Density of states near the Fermi level, density and mean nearest-neighbour distance, crystals of space group Pmm2 that contain copper

Calculated with r2SCAN in GPAW: density of states near the Fermi level, density and mean nearest-neighbour distance for 14 crystals of space group Pmm2 that contain copper. The mean atomic mass is fixed by the formula and is not a result of the runs.

```
crystal      DOS within 0.2 eV of the Fermi level (states/eV per atom)  mean atomic mass (u)  density (g/cm³)  mean nearest-neighbour distance (Å)
TiAlCoCu                                                           0.7                    49            6.313                               2.4093
Al4NiCuRhRu                                                        0.4                    54            6.977                               2.5355
TiCu6Mo                                                            0.4                    66            8.606                               2.5273
GaCu6Sb                                                            0.3                    72            8.884                               2.5859
Ni3Cu3Sn2                                                          0.5                    76            9.490                               2.5848
TiTaCu6                                                            0.4                    76            9.799                               2.5301
Ni3Cu3Sb2                                                          0.5                    76            9.461                               2.5960
GaCu6Bi                                                            0.3                    82            9.672                               2.5554
Cu5AgSn2                                                           0.2                    83            9.186                               2.6538
InCu6Bi                                                            0.3                    88            9.791                               2.5876
CuRu3                                                              1.2                    92           11.521                               2.5879
NiCu2Ag3Sn2                                                        0.3                    93            9.520                               2.7159
Cu3Ag3Sn2                                                          0.3                    94            9.381                               2.7643
In2CuAg                                                            0.3                   100            8.657                               2.8170
```

Mean nearest-neighbour distance tends to be larger where mean atomic mass is higher. One exception: the mean atomic mass of TiTaCu6 is higher than that of GaCu6Sb, 76 u against 72 u, yet its mean nearest-neighbour distance, 2.5301 Å, is smaller than 2.5859 Å.